This table lists the net spin moments per atom of 7 crystals of four elements, calculated with MS2 in VASP. The crystal structures were relaxed with LDA before these calculations. Unlike the other columns, the mean atomic mass is simply worked out from each formula.

```json
[
  {"crystal": "Sr2ZrRuO6", "structure": "P4/mcc", "net moment per atom (μB)": 0.200, "mean atomic mass (u)": 46.4},
  {"crystal": "Sr2ZrRuO6", "structure": "I4/m", "net moment per atom (μB)": 0.200, "mean atomic mass (u)": 46.4},
  {"crystal": "La2TiVO6", "structure": "Fm-3m", "net moment per atom (μB)": 0.244, "mean atomic mass (u)": 47.3},
  {"crystal": "La2TiMnO6", "structure": "Fm-3m", "net moment per atom (μB)": 0.101, "mean atomic mass (u)": 47.7},
  {"crystal": "Mn2Al2SiPb", "structure": "P4mm", "net moment per atom (μB)": 0.558, "mean atomic mass (u)": 66.5},
  {"crystal": "Mn2Al2GePb", "structure": "P4mm", "net moment per atom (μB)": 0.576, "mean atomic mass (u)": 73.9},
  {"crystal": "Mn2Al2SnPb", "structure": "P4mm", "net moment per atom (μB)": 0.574, "mean atomic mass (u)": 81.6}
]
```

The mean atomic mass and the net spin moment per atom mostly move together, so a higher mean atomic mass usually means a larger net spin moment per atom. La2TiMnO6 and Sr2ZrRuO6 (P4/mcc) go against the trend. With 47.7 u against 46.4 u, La2TiMnO6 has the higher mean atomic mass, yet its net spin moment per atom of 0.101 μB is smaller than the 0.200 μB of Sr2ZrRuO6 (P4/mcc). On average, the net spin moment per atom is 0.569 μB for the 3 crystals that contain lead and 0.186 μB for the rest. Going down a group, as in Mn2Al2SiPb 0.558 μB, Mn2Al2GePb 0.576 μB, Mn2Al2SnPb 0.574 μB, the net spin moment per atom doesn't change in one direction throughout. The largest net spin moment per atom in the table belongs to Mn2Al2GePb, at 0.576 μB, and the smallest net spin moment per atom belongs to La2TiMnO6, at 0.101 μB.